For 6 crystals of space group Fmm2 that contain sulfur, the formation energy and lattice parameter c were computed with SevenNet-l3i5. The program used was SevenNet. The table summarises the results.

| crystal | formation energy (eV/atom) | c (Å) |
|---|---|---|
| K2Sr8Si3S5 | −1.0195 | 11.052 |
| CdCu2SiSe2S2 | −0.4491 | 10.734 |
| ZnAg2GeSe2S2 | −0.3339 | 12.418 |
| BaAg2GeSe2S2 | −0.7510 | 8.479 |
| ZnAu2GeSe2S2 | −0.1763 | 12.113 |
| ZnCu2GeSe2S2 | −0.4027 | 11.066 |

There is a general tendency for the lattice parameter c to be larger where the formation energy is higher. Not every crystal fits this picture. For CdCu2SiSe2S2 the formation energy is −0.4491 eV/atom, which is higher than the −1.0195 eV/atom of K2Sr8Si3S5, but for K2Sr8Si3S5 the lattice parameter c is 11.052 Å, and that of CdCu2SiSe2S2, 10.734 Å, is smaller. Among these crystals, the lattice parameter c is largest for ZnAg2GeSe2S2 and smallest for BaAg2GeSe2S2, with values of 12.418 Å and 8.479 Å respectively.